We calculated the density of states near the Fermi level, maximum atomic spin moment and work function of 6 single layers with LDA, using GPAW, and collected the results in the table. Before these calculations, the structures had been relaxed with a different method, PBE+D3(BJ).

```
crystal    DOS within 0.2 eV of the Fermi level (states/eV per atom)  max. spin moment of an atom (μB)  work function (eV)
MnS2                                                            0.42                              2.69                 5.9
VRhGe2Te6                                                       0.58                              1.82                 4.9
TaVSnS6                                                         0.57                              0.98                 5.8
TiCl3                                                           0.68                              0.72                 5.3
VSnS4                                                           0.48                              0.61                 6.1
VTe2                                                            0.86                              0.25                 4.7
```

In most cases a crystal with a larger work function than another has a lower density of states near the Fermi level. VRhGe2Te6 and TiCl3 break the rule: TiCl3 has a larger work function (5.3 eV against 4.9 eV) and still a higher density of states near the Fermi level (0.68 states/eV per atom against 0.58 states/eV per atom). The density of states near the Fermi level ranges from 0.42 states/eV per atom for MnS2 up to 0.86 states/eV per atom for VTe2.